The table below lists the defect formation energy, maximum shift of a host atom and outward shift of the neighbours of 9 point defects in crystals that contain selenium, all calculated with PBE+D3(BJ) in VASP.

```json
[
  {"crystal": "Sb2Te2Se", "crystal structure": "P1", "defect": "Se vacancy (6-fold site), cell of 29 atoms", "defect formation energy (eV)": 1.93, "max. shift of a host atom (Å)": 0.39, "mean outward shift of neighbours (Å)": -0.085},
  {"crystal": "As2Se3", "crystal structure": "C2/m", "defect": "Se-on-As antisite (3-fold site), cell of 30 atoms", "defect formation energy (eV)": 0.79, "max. shift of a host atom (Å)": 0.26, "mean outward shift of neighbours (Å)": 0.170},
  {"crystal": "NbMoSe2S2", "crystal structure": "P3m1", "defect": "Mo-on-Nb antisite, cell of 24 atoms", "defect formation energy (eV)": 0.45, "max. shift of a host atom (Å)": 0.04, "mean outward shift of neighbours (Å)": -0.034},
  {"crystal": "TaNbSe2S2", "crystal structure": "P-6m2", "defect": "Se vacancy, cell of 23 atoms", "defect formation energy (eV)": 2.47, "max. shift of a host atom (Å)": 0.39, "mean outward shift of neighbours (Å)": 0.201},
  {"crystal": "Zr2SeS3", "crystal structure": "P3m1", "defect": "Se-on-S antisite (site 1 of 3), cell of 24 atoms", "defect formation energy (eV)": 0.53, "max. shift of a host atom (Å)": 0.04, "mean outward shift of neighbours (Å)": 0.029},
  {"crystal": "ZrSnSe2S2", "crystal structure": "P3m1", "defect": "Se-on-S antisite (next to 3 Zr), cell of 24 atoms", "defect formation energy (eV)": 0.49, "max. shift of a host atom (Å)": 0.03, "mean outward shift of neighbours (Å)": 0.029},
  {"crystal": "WMo3Se4S4", "crystal structure": "P3m1", "defect": "Se-on-Mo antisite (next to 6 S), cell of 36 atoms", "defect formation energy (eV)": 5.55, "max. shift of a host atom (Å)": 0.17, "mean outward shift of neighbours (Å)": 0.122},
  {"crystal": "TaNbSeS3", "crystal structure": "P3m1", "defect": "Nb vacancy, cell of 23 atoms", "defect formation energy (eV)": 5.94, "max. shift of a host atom (Å)": 0.08, "mean outward shift of neighbours (Å)": 0.069},
  {"crystal": "HfSnSe2S2", "crystal structure": "P3m1", "defect": "Se-on-S antisite (next to 3 Sn), cell of 24 atoms", "defect formation energy (eV)": 0.24, "max. shift of a host atom (Å)": 0.03, "mean outward shift of neighbours (Å)": 0.021}
]
```

If we order the crystals by defect formation energy, the maximum shift of a host atom mostly increases along the list, so a higher defect formation energy tends to come with a larger maximum shift of a host atom. The Nb vacancy in TaNbSeS3 and the Se vacancy in Sb2Te2Se go against this tendency. The Nb vacancy in TaNbSeS3 has the higher defect formation energy (5.94 eV against 1.93 eV), yet its maximum shift of a host atom is smaller: 0.08 Å against 0.39 Å.